### A table of calculated shear modulus, volume per atom and bulk modulus for crystals of two elements

For 15 crystals of two elements, the shear modulus, volume per atom and bulk modulus were computed at the PW91 level with VASP 6.6.1. The values are given in the table.

```
crystal             shear modulus (GPa)  volume per atom (Å³)  bulk modulus (GPa)
NaBi (P4/mmm)                        15                29.200                29.6
HgS (zinc blende)                    15                27.070                50.8
SiSn5 (P-3m1)                        22                33.887                40.1
MgAu (CsCl type)                     30                18.071                82.7
ScTe (NiAs type)                     33                25.792                63.2
ScSe (NiAs type)                     49                20.818                82.0
InN (wurtzite)                       53                16.079               122.4
FePt3 (Cu3Au type)                   76                15.028               222.6
Ni3Ge (Cu3Au type)                   83                11.488               188.1
FeRu (CsCl type)                     92                12.887               223.7
HfRu (CsCl type)                     96                17.093               198.9
AlRu (CsCl type)                    105                13.587               204.6
AlN (P6_3/mmc)                      123                 9.938               205.8
VN (rock salt)                      162                 8.782               318.8
SiC (rock salt)                     191                 8.372               241.3
```

- The extremes of the volume per atom were 33.887 Å³ for SiSn5 and 8.372 Å³ for SiC.
- Crystals with a higher bulk modulus mostly showed a smaller volume per atom.
- The comparison of FePt3 with Ni3Ge ran counter to this: a bulk modulus of 222.6 GPa against 188.1 GPa came with a volume per atom of 15.028 Å³ against 11.488 Å³, so the volume per atom of FePt3 was larger.
- A further exception was found for FeRu and AlN: FeRu had the higher bulk modulus (223.7 GPa against 205.8 GPa), yet its volume per atom of 12.887 Å³ was larger than the 9.938 Å³ of AlN.
- Averaged over the 3 crystals that contain nitrogen, the volume per atom was 11.600 Å³. The remaining crystals averaged 19.441 Å³.